### Computed mean nearest-neighbour distance and density of states near the Fermi level of crystals that contain aluminium

The table lists the mean nearest-neighbour distance and density of states near the Fermi level of 12 crystals that contain aluminium, calculated with BLYP in SIESTA 5.4.2.

```
crystal,mean nearest-neighbour distance (Å),DOS within 0.2 eV of the Fermi level (states/eV per atom)
Al3NiCu (P3m1),2.467,0.2
ZrAlW2C4 (C2/m),2.199,0.3
TaAl3 (Imm2),2.845,0.4
AlNi (CsCl type),2.541,0.4
TiAl3 (Imm2),2.836,0.5
TiAlNiCu (F-43m),2.611,0.5
TiAl2Cu (R3m),2.731,0.6
TiAl2Ag (R3m),2.872,0.8
TiAlCuIr (F-43m),2.679,0.9
Cr2AlC (P6_3/mmc),2.166,0.9
TiAl (P4/mmm),2.854,0.9
AlCo3 (Immm),2.490,1.1
```

- At 1.1 states/eV per atom, the density of states near the Fermi level of AlCo3 is the highest in the set. Al3NiCu has the lowest, 0.2 states/eV per atom.
- The table shows no clear relation between the mean nearest-neighbour distance and the density of states near the Fermi level.
- For the 3 crystals that contain nickel, the density of states near the Fermi level averages 0.4 states/eV per atom. The rest average 0.7 states/eV per atom.
- With a mean nearest-neighbour distance of 2.836 Å for TiAl3 and 2.854 Å for TiAl, the two match closely, yet their densities of states near the Fermi level differ clearly: 0.5 states/eV per atom against 0.9 states/eV per atom.